The table below lists the density, volume per atom and formation energy of 9 crystals that contain titanium, as calculated with r2SCAN in the unnamed code.

\begin{tabular}{lrrrr}
\hline
crystal & structure & density (g/cm³) & volume per atom (Å³) & formation energy (eV/atom) \\
\hline
Ti4W5 & P-3m1 & 12.8 & 16.011 & 0.040 \\
TiNbMo2Si8 & Pm & 5.5 & 14.078 & -0.262 \\
TiNi & P4/mmm & 6.7 & 13.190 & -0.312 \\
Ti2TaNbRu4 & Pmmm & 10.7 & 15.040 & -0.581 \\
Ti3Ta3Si2C4 & P3m1 & 8.8 & 12.444 & -0.836 \\
Ti3Mo3C2O4 & P-3m1 & 7.0 & 10.308 & -1.097 \\
TiTaN & P3m1 & 10.5 & 12.783 & -1.266 \\
HfTi2VO8 & Pmm2 & 6.2 & 10.049 & -3.102 \\
Ba2SrTi3O9 & Cmmm & 5.8 & 12.471 & -3.419 \\
\hline
\end{tabular}

Of the crystals listed, Ti4W5 has the highest formation energy, 0.040 eV/atom, and Ba2SrTi3O9 the lowest, −3.419 eV/atom. A tendency can be seen in the table: a larger volume per atom mostly comes with a higher formation energy. Not every pair follows this pattern. For TiTaN the volume per atom is 12.783 Å³ and for Ti3Ta3Si2C4 it is 12.444 Å³, so TiTaN has the larger volume per atom, yet the formation energy of TiTaN, −1.266 eV/atom, is lower than the −0.836 eV/atom of Ti3Ta3Si2C4. Ti3Ta3Si2C4 (volume per atom 12.444 Å³, formation energy −0.836 eV/atom) and Ba2SrTi3O9 (volume per atom 12.471 Å³, formation energy −3.419 eV/atom) agree closely in the first property and differ clearly in the second.

Some of these crystals exist only on paper, and calculations of this kind do not show whether all of them can be made.